## Density and volume per atom for a set of crystals of space group P2/m

This table lists the density and volume per atom of 9 crystals of space group P2/m, which I calculated with PET-OMat-S in UPET. The column with the mean atomic mass comes from the formulas, not from the calculations.

```
crystal	mean atomic mass (u)	density (g/cm³)	volume per atom (Å³)
AlWMo2	101	10.69	15.6
CoAsS	55	6.05	15.2
CoNiRu2Si8	45	5.31	14.2
MnFe2CoNi2	57	8.14	11.7
MnFe2Ni3	57	8.31	11.4
NiCu	61	9.06	11.2
Ti3WO8	38	5.67	11.1
HfTi2VO8	38	5.65	11.1
Mg7CuO8	23	3.88	9.7
```

- I see a tendency for crystals with a larger volume per atom to have a higher mean atomic mass too, with some exceptions.
- Compare CoAsS with NiCu. With 15.2 Å³ against 11.2 Å³, CoAsS has a larger volume per atom, yet its mean atomic mass of 55 u is lower than the 61 u of NiCu.
- I find the largest volume per atom for AlWMo2 (15.6 Å³) and the smallest volume per atom for Mg7CuO8 (9.7 Å³).
- I split the table into the 3 crystals that contain oxygen and the others. The mean volume per atom is 10.6 Å³ for the first group and 13.2 Å³ for the second.